# Values of ionisation energy and minimum direct gap obtained for films with (100) faces

For 11 films with (100) faces, the ionisation energy and minimum direct gap were calculated with HSE06@PBE using GPAW 26.7.0, and the results are given in the following table. These calculations were based on structures that had earlier been relaxed with PBEsol.

```
crystal	crystal structure	film	ionisation energy (eV)	minimum direct gap (eV)
TeSe5(100)	C2	10.5 Å	6.07	1.50
Si3Ge(100)	Pmn2_1	7.8 Å, H-capped	5.01	1.84
Bi2Se2O(100)	P4/nmm	4.0 Å	6.04	1.87
GaInS2(100)	Pmn2_1	9.4 Å	6.25	2.14
Ga2InN3(100)	Cmc2_1	9.9 Å	6.85	2.35
Al2GaP3(100)	Imm2	3.9 Å	6.39	3.09
Li2CdSiO4(100)	C2/m	4.8 Å	4.47	3.55
GeO2(100)	rutile	8.9 Å	9.82	3.94
SiGeO4(100)	P-42_1m	6.5 Å	9.87	4.84
Mg2Ge3O8(100)	–	10 Å, Mg at the surface	6.91	5.21
BaTa2O6(100)	Pbam	9.1 Å	7.04	5.32
```

A larger minimum direct gap was usually found in the crystals whose ionisation energy was higher. This tendency did not hold for TeSe5(100) and Li2CdSiO4(100). Although TeSe5(100) had the higher ionisation energy (6.07 eV against 4.47 eV), its minimum direct gap of 1.50 eV was smaller than the 3.55 eV of Li2CdSiO4(100). The highest ionisation energy in the table was that of SiGeO4(100) (9.87 eV), and the lowest was that of Li2CdSiO4(100) (4.47 eV). The minimum direct gap of Ga2InN3(100) was 2.35 eV and that of Mg2Ge3O8(100) was 5.21 eV, a clear difference, while their ionisation energy was nearly equal at 6.85 eV and 6.91 eV.